## Crystals of space group Imm2: shear modulus and density

For 9 crystals of space group Imm2, the table gives the shear modulus and density that SevenNet yields at the SevenNet-l3i5 level.

| crystal | shear modulus (GPa) | density (g/cm³) |
|---|---|---|
| TiNbO4 | 21 | 3.053 |
| AlGa2P3 | 40 | 3.450 |
| Al2Ga2InP5 | 39 | 3.526 |
| LiNbSO | 20 | 3.815 |
| Al2Ga2InAs5 | 29 | 4.552 |
| Zn3TeSe2 | 20 | 5.227 |
| CoNiIrSi6 | 23 | 6.372 |
| In5Ni6Pd | 37 | 8.382 |
| Zr3Mn3Ir3Si2Ge | 34 | 10.766 |

Sorting by the shear modulus leaves the density without any clear pattern. At 10.766 g/cm³, the density of Zr3Mn3Ir3Si2Ge exceeds that of every other crystal here, and at 3.053 g/cm³, the density of TiNbO4 falls below all the rest.